For 6 crystals of space group P-3m1 we calculated the densities of states near the Fermi level with WC, using SIESTA 5.4.2. The results are collected in the table below. The crystal structures used in these calculations had previously been relaxed with r2SCAN. The mean atomic mass given in the table is derived from the composition alone and is not a result of the calculations.

```
crystal   mean atomic mass (u)  DOS within 0.2 eV of the Fermi level (states/eV per atom)
In3Te2S                  105.3                                                      0.428
Al3Ni2Ru                  49.9                                                      0.518
TiAl3Ni2                  41.0                                                      0.536
Al3Ni2Rh                  50.2                                                      0.551
Al3CoNi2                  42.9                                                      0.645
Ba2Sr7                    98.7                                                      1.015
```

No clear relationship between the density of states near the Fermi level and the mean atomic mass is apparent in this table. Of the crystals considered, Ba2Sr7 has the highest density of states near the Fermi level, at 1.015 states/eV per atom, whereas In3Te2S, at 0.428 states/eV per atom, has the lowest.